Band gap and ionisation energy across a set of films with (11-20) faces

Calculated values of band gap and ionisation energy for 15 films with (11-20) faces are collected in the table. The calculations used vdW-DF in SIESTA 5.4.2. All structures come from an earlier relaxation with PBEsol, a different method.

```
crystal          crystal structure                    film  band gap (eV)  ionisation energy (eV)
ZnGeO3(11-20)                  R-3                   7.5 Å          2.136                     7.2
AlGaO3(11-20)                  R3c                   9.8 Å          2.330                     7.2
AlInO3(11-20)                  R3c                   7.7 Å          1.872                     6.7
InGaZnO4(11-20)                R3m                   6.6 Å          1.755                     6.5
GaAlN2(11-20)                 P3m1                   9.4 Å          2.469                     5.9
MgAlGaO4(11-20)                R3m                   7.9 Å          2.583                     5.8
MgZn3O4(11-20)                P3m1                   6.5 Å          2.139                     5.8
GaAlP2(11-20)                    –   8 Å, P at the surface          1.447                     5.6
NaInSe2(11-20)                R-3m                   7.9 Å          1.934                     5.5
AlGaAsP(11-20)                   –  8 Å, As at the surface          1.224                     5.3
B2PN(11-20)                    R3m                   7.2 Å          0.398                     5.2
AlGaPN(11-20)                    –   8 Å, N at the surface          0.218                     5.0
AlGaSbP(11-20)                   –  8 Å, Sb at the surface          0.259                     4.1
Na3LiS4(11-20)               P-6m2                  10.8 Å          1.248                     4.1
K4PdPt(11-20)                 R-3m                   8.0 Å          0.689                     2.5
```

Of the crystals in the table, MgAlGaO4(11-20) has the largest band gap, 2.583 eV, and AlGaPN(11-20) the smallest band gap, 0.218 eV. The ionisation energy and the band gap tend to rise together: a crystal whose ionisation energy is higher usually has a larger band gap. Compare ZnGeO3(11-20) with MgAlGaO4(11-20): ZnGeO3(11-20) has the higher ionisation energy, 7.2 eV against 5.8 eV, and still its band gap (2.136 eV) is smaller than that of MgAlGaO4(11-20) (2.583 eV). The same kind of exception occurs for AlInO3(11-20) against MgZn3O4(11-20). With 6.7 eV, AlInO3(11-20) has the higher ionisation energy of the two (5.8 eV for MgZn3O4(11-20)), while its band gap of 1.872 eV is smaller than the 2.139 eV of MgZn3O4(11-20). On average, the band gap is 0.709 eV for the 5 crystals that contain phosphorus and 1.915 eV for the others.